We calculated the defect formation energy, outward shift of the neighbours and maximum shift of a host atom of 9 point defects in crystals that contain tellurium with PET-OMat-S+D3(BJ) in UPET 0.3.1. The table collects the results.

```json
[
  {"crystal": "W2TeSe3", "crystal structure": "P3m1", "defect": "W vacancy (next to 6 Se), cell of 23 atoms", "defect formation energy (eV)": 4.3, "mean outward shift of neighbours (Å)": -0.029, "max. shift of a host atom (Å)": 0.07},
  {"crystal": "Sb2Te3", "crystal structure": "R-3m", "defect": "Sb vacancy, −1% biaxial strain in the (0001) plane, cell of 34 atoms", "defect formation energy (eV)": 1.1, "mean outward shift of neighbours (Å)": -0.062, "max. shift of a host atom (Å)": 0.15},
  {"crystal": "BiSb3Te5S", "crystal structure": "Cm", "defect": "Te vacancy (site 2 of 5), cell of 29 atoms", "defect formation energy (eV)": 1.4, "mean outward shift of neighbours (Å)": -0.078, "max. shift of a host atom (Å)": 0.17},
  {"crystal": "Mo4Te3S5", "crystal structure": "P3m1", "defect": "S vacancy (site 4 of 5), cell of 35 atoms", "defect formation energy (eV)": 3.5, "mean outward shift of neighbours (Å)": 0.065, "max. shift of a host atom (Å)": 0.22},
  {"crystal": "InBi2SbTe6", "crystal structure": "–", "defect": "Te vacancy (next to 4 Bi, 1 In and 1 Sb), sheet, cell of 19 atoms", "defect formation energy (eV)": 1.8, "mean outward shift of neighbours (Å)": -0.139, "max. shift of a host atom (Å)": 0.43},
  {"crystal": "In2BiSbTe6", "crystal structure": "–", "defect": "In-on-Te antisite (next to 2 Bi and 1 In), sheet, cell of 20 atoms", "defect formation energy (eV)": 1.0, "mean outward shift of neighbours (Å)": 0.056, "max. shift of a host atom (Å)": 0.57},
  {"crystal": "Cd4TeSeS2", "crystal structure": "R3m", "defect": "Te vacancy, cell of 31 atoms", "defect formation energy (eV)": 1.8, "mean outward shift of neighbours (Å)": -0.395, "max. shift of a host atom (Å)": 0.69},
  {"crystal": "Al2TeSe", "crystal structure": "R3m", "defect": "Al vacancy (next to 1 Al and 3 Te), cell of 27 atoms", "defect formation energy (eV)": 1.5, "mean outward shift of neighbours (Å)": -0.712, "max. shift of a host atom (Å)": 1.19},
  {"crystal": "Zn3Hg3TeSe5", "crystal structure": "P3m1", "defect": "Se-on-Hg antisite (next to 4 Se), cell of 36 atoms", "defect formation energy (eV)": 1.1, "mean outward shift of neighbours (Å)": -0.008, "max. shift of a host atom (Å)": 1.26}
]
```

For these crystals, maximum shift of a host atom and outward shift of the neighbours are not clearly related. The outward shift of the neighbours ranges from -0.712 Å for the Al vacancy in Al2TeSe to 0.065 Å for the S vacancy in Mo4Te3S5. Energies are reported for neutral defects, taking the pure elements as the source and sink of atoms.